## Table of bulk modulus and mean nearest-neighbour distance for crystals of two elements

Here are 10 crystals of two elements. The columns show bulk modulus and mean nearest-neighbour distance. These are calculated values. The method is LDA, and the program is CP2K.

```
crystal    structure  bulk modulus (GPa)  mean nearest-neighbour distance (Å)
BiSb7            R3m                43.5                                 2.91
La3Pb     Cu3Au type                48.5                                 3.52
Ge2Sn           P3m1                60.0                                 2.51
RbBi2    cubic Laves                34.5                                 3.54
GeSe2      CdI2 type                37.2                                 2.54
SiGe            Pmm2                85.6                                 2.36
CoGe           P2_13               186.6                                 2.33
ZnP4          P2_1/c                73.5                                 2.22
LaBi       rock salt                58.0                                 3.26
Si7Ge          P-43m                94.1                                 2.34
```

RbBi2 has the largest mean nearest-neighbour distance in the table, at 3.54 Å. ZnP4 has the smallest, at 2.22 Å. The mean nearest-neighbour distance tends to go against the bulk modulus. Crystals whose bulk modulus is higher mostly have a mean nearest-neighbour distance that is smaller. La3Pb and GeSe2 break this trend. La3Pb has the higher bulk modulus of the two, 48.5 GPa against 37.2 GPa. Yet its mean nearest-neighbour distance is larger: 3.52 Å against 2.54 Å. Si7Ge and ZnP4 break the tendency too. Si7Ge has the higher bulk modulus, with 94.1 GPa against 73.5 GPa. Yet its mean nearest-neighbour distance is larger. It is 2.34 Å, against 2.22 Å for ZnP4.